# Effective hole masses for a set of crystals of four elements

In the table below are the effective hole masses of 10 crystals of four elements. These values were not taken from elsewhere but calculated by us with mBJ in VASP. The structures used here were relaxed beforehand with PBE. We list the mean atomic mass only for reference, since it follows from the chemical formula and not from the calculations.

```
crystal             hole mass (mₑ)  mean atomic mass (u)
Al2GaInO6 (Cm)               3.323                  33.5
HfTiPb2O6 (P4mm)             0.657                  73.7
Hf2SiSnO8 (Cmm2)             2.463                  52.6
HfTiPb2O6 (P4/mmm)           0.579                  73.7
Zn2GeSnO6 (R3)               2.778                  41.8
Zn2Pb2TeSe3 (Fmm2)           0.874                 113.7
YVSi2O8 (I-4m2)              3.237                  27.0
ZrSiN2O (Cc)                 2.507                  32.7
LaAl2BiO6 (P4/nbm)           1.181                  49.8
KLiNb2O6 (R3)                1.984                  32.8
```

Of all the entries, Al2GaInO6 shows the largest effective hole mass, namely 3.323 mₑ, and HfTiPb2O6 (P4/mmm) the smallest, namely 0.579 mₑ. The table suggests that a higher mean atomic mass goes, more often than not, with a smaller effective hole mass.

Against this trend, Al2GaInO6 combines a higher mean atomic mass than ZrSiN2O (33.5 u versus 32.7 u) with an effective hole mass that is larger (3.323 mₑ versus 2.507 mₑ). For the rest of the table the mean effective hole mass is 2.496 mₑ, whereas for the 3 crystals that contain lead it is 0.703 mₑ. Not all of the crystals considered here are necessarily accessible in practice, as calculations of this kind cannot show that, and some exist only on paper.